Summary of formation energy and volume per atom for crystals of space group P3m1

We calculated the formation energy and volume per atom of 11 crystals of space group P3m1 with PBE, using VASP 6.6.1, and the results are given below.

<table>
<tr><th>crystal</th><th>formation energy (eV/atom)</th><th>volume per atom (Å³)</th></tr>
<tr><td>Zr2CN</td><td>-1.38</td><td>12.6</td></tr>
<tr><td>AlBSbAs</td><td>0.04</td><td>21.1</td></tr>
<tr><td>GaBPN</td><td>-0.40</td><td>12.0</td></tr>
<tr><td>ZrGe3Sn4</td><td>0.20</td><td>31.5</td></tr>
<tr><td>Li6GaIn5</td><td>-0.28</td><td>19.6</td></tr>
<tr><td>HfTa3C2O2</td><td>-1.02</td><td>11.7</td></tr>
<tr><td>YGaAs2</td><td>-0.55</td><td>29.1</td></tr>
<tr><td>Zn2BrN</td><td>-0.18</td><td>19.6</td></tr>
<tr><td>ScBN2</td><td>-0.68</td><td>10.3</td></tr>
<tr><td>Li6AlPb5</td><td>-0.20</td><td>22.5</td></tr>
<tr><td>CaGaSiH</td><td>-0.37</td><td>17.3</td></tr>
</table>

At the top of the range in formation energy stood ZrGe3Sn4 with 0.20 eV/atom, and at the bottom Zr2CN with -1.38 eV/atom. As a tendency, crystals with a higher formation energy also showed a larger volume per atom. This did not hold for Zn2BrN and YGaAs2. Zn2BrN had a higher formation energy (-0.18 eV/atom, against -0.55 eV/atom for YGaAs2), and yet its volume per atom was smaller: 19.6 Å³ against 29.1 Å³. A further exception appeared when ScBN2 was compared with Zr2CN. Despite the higher formation energy of ScBN2 (-0.68 eV/atom, against -1.38 eV/atom for Zr2CN), the volume per atom of ScBN2 came out smaller: 10.3 Å³ for ScBN2 and 12.6 Å³ for Zr2CN.